Crystals of space group P1 that contain nitrogen: lattice parameter b, Poisson's ratio and transverse speed of sound

Here are 13 crystals of space group P1 that contain nitrogen, each with its lattice parameter b, Poisson's ratio and transverse speed of sound as calculated by SevenNet-l3i5. The calculations were run in SevenNet.

| crystal | b (Å) | Poisson's ratio | transverse speed of sound (km/s) |
|---|---|---|---|
| Ga2In2SbN3 | 5.681 | 0.35 | 1.5 |
| Al2GaInSbN3 | 6.553 | 0.32 | 2.2 |
| Mg4Hf2SiGeN8 | 5.703 | 0.31 | 3.4 |
| GaInP2N4O2 | 5.294 | 0.29 | 3.4 |
| ZrTiSi2N4O2 | 5.698 | 0.33 | 3.5 |
| ZrHfTi2N4O2 | 5.300 | 0.32 | 3.5 |
| YScIn2N4 | 6.685 | 0.28 | 3.6 |
| Mg4Zr2SiGeN8 | 5.741 | 0.32 | 3.8 |
| YSc2In2N5 | 6.642 | 0.28 | 3.8 |
| Al2Ga4PN5 | 5.695 | 0.29 | 3.8 |
| SiGe3N4O2 | 5.459 | 0.22 | 3.9 |
| Al3Ga3PN5 | 5.665 | 0.29 | 4.0 |
| Si4GeSnN8 | 5.858 | 0.29 | 4.8 |

No crystal here exceeds YScIn2N4 in lattice parameter b, which reaches 6.685 Å, and none falls below GaInP2N4O2, at 5.294 Å. Among these crystals, no consistent link between the lattice parameter b and the Poisson's ratio stands out. On average, the lattice parameter b is 5.438 Å for the 4 crystals that contain oxygen and 6.025 Å for the remaining ones.